The table lists the formation energy and density of 8 crystals that contain molybdenum, as calculated at the rev-vdW-DF2 level with VASP 6.6.1.

| crystal | structure | formation energy (eV/atom) | density (g/cm³) |
|---|---|---|---|
| VMoS4 | C2/m | -1.02 | 4.39 |
| TiMoSeS3 | P3m1 | -1.08 | 4.64 |
| MoSnS4 | P3m1 | -0.53 | 4.65 |
| ZrMoSnSe6 | P3m1 | -0.64 | 6.07 |
| TiReMo2Se8 | P-6m2 | -0.61 | 7.04 |
| Mo4Te3Se3O2 | Pm | -0.65 | 7.05 |
| WMo3Te5Se3 | P3m1 | -0.36 | 7.95 |
| W2Mo2Te3Se5 | P3m1 | -0.42 | 8.30 |

The extremes of the formation energy are given by WMo3Te5Se3 with -0.36 eV/atom at the upper end and by TiMoSeS3 with -1.08 eV/atom at the lower end. Crystals with a higher formation energy tend to have a higher density as well.

A departure from this tendency is seen for MoSnS4 and Mo4Te3Se3O2. Although the formation energy of MoSnS4 (-0.53 eV/atom) is higher than that of Mo4Te3Se3O2 (-0.65 eV/atom), its density is lower, at 4.65 g/cm³ against 7.05 g/cm³. The 3 crystals that contain sulfur have a mean formation energy of -0.88 eV/atom, while the mean for the others is -0.54 eV/atom.